### Maximum zone-centre phonon frequency without LO shift, minimum direct gap and mean nearest-neighbour distance of crystals of two elements

For 10 crystals of two elements, the maximum zone-centre phonon frequency without LO shift, minimum direct gap and mean nearest-neighbour distance were computed at the HSE06 level in the unnamed code and are listed here. The mean atomic mass needed no calculation beyond the formula.

```json
[
  {"crystal": "ZnO2", "structure": "Pa-3", "mean atomic mass (u)": 32, "max. phonon at Γ, no LO shift (cm⁻¹)": 972, "minimum direct gap (eV)": 4.6, "mean nearest-neighbour distance (Å)": 1.670},
  {"crystal": "GeO2", "structure": "P3_121", "mean atomic mass (u)": 35, "max. phonon at Γ, no LO shift (cm⁻¹)": 972, "minimum direct gap (eV)": 5.6, "mean nearest-neighbour distance (Å)": 1.739},
  {"crystal": "Li2O", "structure": "antifluorite", "mean atomic mass (u)": 10, "max. phonon at Γ, no LO shift (cm⁻¹)": 542, "minimum direct gap (eV)": 7.2, "mean nearest-neighbour distance (Å)": 1.978},
  {"crystal": "Sc2O3", "structure": "C2/m", "mean atomic mass (u)": 28, "max. phonon at Γ, no LO shift (cm⁻¹)": 684, "minimum direct gap (eV)": 5.8, "mean nearest-neighbour distance (Å)": 2.028},
  {"crystal": "Cu3As", "structure": "ReO3 type", "mean atomic mass (u)": 66, "max. phonon at Γ, no LO shift (cm⁻¹)": 320, "minimum direct gap (eV)": 1.7, "mean nearest-neighbour distance (Å)": 2.297},
  {"crystal": "In2S3", "structure": "C2/m", "mean atomic mass (u)": 65, "max. phonon at Γ, no LO shift (cm⁻¹)": 363, "minimum direct gap (eV)": 1.5, "mean nearest-neighbour distance (Å)": 2.485},
  {"crystal": "GeO2", "structure": "Pbcn", "mean atomic mass (u)": 35, "max. phonon at Γ, no LO shift (cm⁻¹)": 834, "minimum direct gap (eV)": 4.1, "mean nearest-neighbour distance (Å)": 1.864},
  {"crystal": "WO3", "structure": "P4/nmm", "mean atomic mass (u)": 58, "max. phonon at Γ, no LO shift (cm⁻¹)": 1078, "minimum direct gap (eV)": 1.8, "mean nearest-neighbour distance (Å)": 1.807},
  {"crystal": "WO3", "structure": "ReO3 type", "mean atomic mass (u)": 58, "max. phonon at Γ, no LO shift (cm⁻¹)": 573, "minimum direct gap (eV)": 2.8, "mean nearest-neighbour distance (Å)": 1.891},
  {"crystal": "MnN", "structure": "zinc blende", "mean atomic mass (u)": 34, "max. phonon at Γ, no LO shift (cm⁻¹)": 512, "minimum direct gap (eV)": 0.4, "mean nearest-neighbour distance (Å)": 1.827}
]
```

Crystals with a higher maximum zone-centre phonon frequency without LO shift mostly had a smaller mean nearest-neighbour distance, though not in every case. Sc2O3 and MnN went against the tendency. The maximum zone-centre phonon frequency without LO shift was higher for Sc2O3 (684 cm⁻¹) than for MnN (512 cm⁻¹), while the mean nearest-neighbour distance of Sc2O3 (2.028 Å) was larger than that of MnN (1.827 Å).